# Calculated band gaps of crystals of space group Imma

For 6 crystals of space group Imma, the band gaps were calculated with VASP 6.6.1 at the mBJ level. The results are given in the table. The geometries used were obtained from a preceding relaxation with PBEsol. The mean atomic mass was determined from the formula of each crystal, not from the calculations.

| crystal | band gap (eV) | mean atomic mass (u) |
|---|---|---|
| Cd2SnO4 | 2.281 | 58.22 |
| MgZnSiO4 | 5.117 | 25.97 |
| MgZnGeO4 | 4.018 | 32.33 |
| InGaZnO4 | 3.721 | 44.85 |
| MgAl2O4 | 6.659 | 20.32 |
| LaAlO3 | 4.509 | 42.78 |

Of all entries, MgAl2O4 has the largest band gap and Cd2SnO4 the smallest, with 6.659 eV and 2.281 eV respectively. The mean atomic mass and the band gap are found to change in opposite directions in most cases. LaAlO3 goes against this: its mean atomic mass is higher than that of MgZnGeO4 (42.78 u against 32.33 u), yet its band gap is larger (4.509 eV against 4.018 eV).